The table below lists the band gap and lattice parameter a of 10 crystals of space group P6_3mc that contain tellurium, as calculated with PBEsol in VASP.

| crystal | band gap (eV) | a (Å) |
|---|---|---|
| Cd2TeS | 0.0 | 4.354 |
| HgZnTe2 | 0.0 | 4.443 |
| CuTeCN | 1.4 | 4.271 |
| Hg2TeS | 0.0 | 4.382 |
| CdTe | 0.7 | 4.589 |
| Zn2TeS | 0.2 | 4.043 |
| Cd3Te2Se | 0.3 | 4.495 |
| CuTe | 0.0 | 4.008 |
| MgZnTe2 | 1.3 | 4.405 |
| Mg2TeS | 1.4 | 4.277 |

Ordering the crystals by band gap does not bring any evident order to their lattice parameter a.